The table lists the mean nearest-neighbour distances of 9 crystals that contain cadmium, calculated with MACE-MPA-0 in MACE. The column of mean atomic mass follows from the chemical formula and was not calculated.

```
crystal,structure,mean nearest-neighbour distance (Å),mean atomic mass (u)
CdPb3Te4,Imma,3.118,155.55
LiGa2Cd,P2/m,2.827,64.70
Cd4Se3S,Pmmm,2.813,89.83
MnCdTe2,Pmn2_1,2.798,105.64
Cd3Te2Se,Imm2,2.757,111.90
GaCd2CuSe4,Cm,2.508,84.25
Cd2Ag3BiO6,C2/m,2.153,71.12
MgZn3CdO5,Cm,2.017,41.28
CdHClO,P6_3mc,1.749,41.22
```

On the whole, a larger mean nearest-neighbour distance goes with a higher mean atomic mass. Compare LiGa2Cd and Cd3Te2Se: the first has the larger mean nearest-neighbour distance, 2.827 Å against 2.757 Å, but its mean atomic mass is lower, 64.70 u against 111.90 u. With 3.118 Å, CdPb3Te4 has the largest mean nearest-neighbour distance of all, while the mean nearest-neighbour distance of CdHClO, 1.749 Å, is the smallest in the table.